Progress table: band gaps of crystals of space group P4/mmm

In this round I calculated band gaps for 8 crystals of space group P4/mmm using VASP with rev-vdW-DF2, and I list the values here. The starting point was a set of structures relaxed earlier with PBE. The column of mean atomic mass is derived from the formula of each crystal rather than calculated.

| crystal | mean atomic mass (u) | band gap (eV) |
|---|---|---|
| Fe5Co2Pd3 | 71.6 | 0.000 |
| Ti2SnPbS6 | 61.4 | 0.000 |
| YPbPS | 89.8 | 0.000 |
| YCd4PO4 | 63.4 | 0.000 |
| ScAlN2 | 25.0 | 0.706 |
| Ca2TaInO6 | 47.2 | 1.204 |
| Ba2TiSnO6 | 53.7 | 2.097 |
| CaZr2PbO6 | 52.6 | 2.809 |

As far as I can see, the mean atomic mass tends to run against the band gap: where the band gap is larger, the mean atomic mass is usually lower. The trend does not hold for Ba2TiSnO6 and ScAlN2. Although the band gap of Ba2TiSnO6 is larger (2.097 eV compared with 0.706 eV), its mean atomic mass of 53.7 u is higher than the 25.0 u of ScAlN2. For the 4 entries that contain oxygen, I get a mean band gap of 1.528 eV. The other crystals give a mean of 0.176 eV.